# The volume per atom and effective hole mass of crystals that contain zirconium as calculated

This table holds calculated volume per atom and effective hole mass for 8 crystals that contain zirconium. I ran the calculations in VASP 6.6.1 at the r2SCAN level.

```
crystal              volume per atom (Å³)  hole mass (mₑ)
ZrSiO4 (Pmn2_1)                    10.285            1.85
ZrHfO4 (R-3m)                      10.813            0.71
ZrSiO4 (I4_1/amd)                  10.960            2.35
Zr3Si3N8 (R3)                      11.831            1.82
ZrZn4SiGeSnN8 (P1)                 12.163            0.68
ZrSnPb2O6 (Amm2)                   14.266            0.68
Zr2Pb4Sb2O13 (Imm2)                14.566            0.96
MgZrInIr (F-43m)                   17.947            0.54
```

Of the crystals listed, MgZrInIr has the largest volume per atom (17.947 Å³) and ZrSiO4 (Pmn2_1) the smallest volume per atom (10.285 Å³). The effective hole mass and the volume per atom tend to move in opposite directions, with some exceptions. I note Zr3Si3N8 and ZrHfO4 as one departure from the rule. The effective hole mass of Zr3Si3N8 (1.82 mₑ) is larger than that of ZrHfO4 (0.71 mₑ), and still its volume per atom, 11.831 Å³, is larger than 10.813 Å³. The 4 crystals that contain silicon have a mean volume per atom of 11.310 Å³, the others one of 14.398 Å³.